**Results for elastic constant C11 and Debye temperature of crystals that contain carbon**

Calculated values of the elastic constant C11 and Debye temperature are given below for 13 crystals that contain carbon. They were obtained with PET-OMat-S, using UPET 0.3.1. The mean atomic mass is included for comparison. It is obtained from the formula rather than from the calculations.

| crystal | structure | mean atomic mass (u) | C11 (GPa) | elastic Debye temperature (K) |
|---|---|---|---|---|
| TiC | zinc blende | 30 | 204.49 | 520 |
| Zr2BC | P-3m1 | 51 | 308.74 | 590 |
| Ta2WCN2 | P-6m2 | 98 | 598.10 | 537 |
| ZrNbMoC2 | R3m | 61 | 392.61 | 521 |
| TaCrC2 | P-6 | 64 | 393.77 | 480 |
| Si5C3 | P-43m | 22 | 282.99 | 919 |
| TiSiC2 | P-4m2 | 25 | 327.57 | 554 |
| Ta2W3CN4 | P-6m2 | 98 | 579.62 | 469 |
| Ta2SiC | R-3m | 100 | 254.90 | 229 |
| TaSi5C6 | P31m | 33 | 390.73 | 767 |
| SiGe3C | R3m | 52 | 143.44 | 419 |
| HfTa3Al2C2 | P3m1 | 100 | 306.30 | 421 |
| TaNbCN | P4/mmm | 75 | 456.42 | 515 |

Among the crystals listed, Si5C3 has the highest Debye temperature, at 919 K, whereas the lowest Debye temperature, 229 K, belongs to Ta2SiC. Crystals with a higher Debye temperature tend to have a lower mean atomic mass. The tendency does not hold for Ta2WCN2 and SiGe3C. Here Ta2WCN2 has the higher Debye temperature (537 K, against 419 K for SiGe3C), but its mean atomic mass, 98 u, is higher than the 52 u found for SiGe3C. A nearly equal Debye temperature is found for TiC (520 K) and TaNbCN (515 K), whereas the mean atomic mass is 30 u for the former and 75 u for the latter.